Here we have 10 point defects in crystals that contain copper, and for each one the distance to the site's neighbours and change in volume per atom were calculated with LDA, using CP2K.

```json
[
  {"crystal": "ZnCuO2", "crystal structure": "P3m1", "defect": "11.1% Ga", "mean distance to neighbours (Å)": 1.86, "change in volume (%)": 0.3},
  {"crystal": "CuInS2", "crystal structure": "I-42d", "defect": "25% Ga", "mean distance to neighbours (Å)": 2.31, "change in volume (%)": -3.1},
  {"crystal": "Ga2CuAsSe2", "crystal structure": "I-4m2", "defect": "Ge-doped, cell of 54 atoms", "mean distance to neighbours (Å)": 2.36, "change in volume (%)": -0.1},
  {"crystal": "Al2Cu", "crystal structure": "antifluorite", "defect": "6.25% Ge", "mean distance to neighbours (Å)": 2.45, "change in volume (%)": -0.1},
  {"crystal": "AlCuSe2", "crystal structure": "Amm2", "defect": "Si-doped, cell of 36 atoms", "mean distance to neighbours (Å)": 2.54, "change in volume (%)": -0.1},
  {"crystal": "CuAsS", "crystal structure": "Pnma", "defect": "Br-doped, cell of 24 atoms", "mean distance to neighbours (Å)": 2.58, "change in volume (%)": 2.9},
  {"crystal": "CuSbS2", "crystal structure": "Pnma", "defect": "12.5% I", "mean distance to neighbours (Å)": 2.62, "change in volume (%)": 5.4},
  {"crystal": "CuAg", "crystal structure": "P4/nmm", "defect": "25% Cd", "mean distance to neighbours (Å)": 2.74, "change in volume (%)": 7.3},
  {"crystal": "GaInCuAgTe4", "crystal structure": "I-4", "defect": "12.5% Hg", "mean distance to neighbours (Å)": 2.77, "change in volume (%)": 0.4},
  {"crystal": "ZnCu2GeSe4", "crystal structure": "I-42m", "defect": "25% Pb", "mean distance to neighbours (Å)": 2.82, "change in volume (%)": 10.0}
]
```

There is a tendency here: where the change in volume per atom is larger, the distance to the site's neighbours is usually larger too. Compare ZnCuO2 with 11.1% Ga with Ge-doped Ga2CuAsSe2. The change in volume per atom is larger for ZnCuO2 with 11.1% Ga (0.3 % against -0.1 %), but the distance to the site's neighbours of ZnCuO2 with 11.1% Ga is smaller (1.86 Å against 2.36 Å). Of all the crystals here, the distance to the site's neighbours is largest for ZnCu2GeSe4 with 25% Pb (2.82 Å) and smallest for ZnCuO2 with 11.1% Ga (1.86 Å).